# Calculated lattice thermal conductivity at 300 K and Young's modulus for crystals that contain lutetium

Listed are 6 crystals that contain lutetium with their lattice thermal conductivity at 300 K and Young's modulus, all calculated with PET-OMAD-S as implemented in UPET.

| crystal | lattice thermal conductivity at 300 K (W/(m K)) | Young's modulus (GPa) |
|---|---|---|
| RbLuTe2 (R-3m) | 2 | 39 |
| LuTaO4 (C2/c) | 2 | 166 |
| RbLuS2 (R-3m) | 3 | 58 |
| RbLuSe2 (R-3m) | 3 | 61 |
| LuPO4 (I4_1/amd) | 5 | 172 |
| LuScIn2N4 (P2/m) | 7 | 271 |

The 3 crystals that contain rubidium have a mean lattice thermal conductivity at 300 K of 3 W/(m K), the others one of 5 W/(m K). As a rule, though not strictly, lattice thermal conductivities at 300 K and Young's moduli rise together in this table. Compare RbLuS2 with LuTaO4: the lattice thermal conductivity at 300 K is 3 W/(m K) against 2 W/(m K), while the Young's modulus is 58 GPa against 166 GPa, so the Young's modulus of RbLuS2 is lower despite its higher lattice thermal conductivity at 300 K.